We calculated the mean nearest-neighbour distance and density of 9 crystals that contain rubidium with r2SCAN+SOC, using the unnamed plane-wave code, and collected the results in the table below.

| crystal | mean nearest-neighbour distance (Å) | density (g/cm³) |
|---|---|---|
| CsRbBr2 (P4/mmm) | 3.64 | 4.155 |
| RbBr (CsCl type) | 3.58 | 3.903 |
| RbBiTe2 (P6_3/mmc) | 3.31 | 5.787 |
| RbTlTe2 (P6_3/mmc) | 3.25 | 5.965 |
| Rb2LiAu3 (P-3m1) | 3.07 | 6.630 |
| RbLi2Au3 (P-3m1) | 2.77 | 8.411 |
| CsRbPtCl6 (F-43m) | 2.62 | 3.948 |
| Rb2PtCl6 (Fm-3m) | 2.60 | 3.856 |
| RbBiO2 (R-3m) | 2.56 | 7.277 |

The density and the mean nearest-neighbour distance appear unrelated in this table, at least in any clear way. RbBr and CsRbPtCl6 have nearly the same density (3.903 g/cm³ and 3.948 g/cm³), but clearly different mean nearest-neighbour distances: 3.58 Å for RbBr and 2.62 Å for CsRbPtCl6. Of all the crystals listed, RbLi2Au3 has the highest density at 8.411 g/cm³, while Rb2PtCl6 has the lowest at 3.856 g/cm³.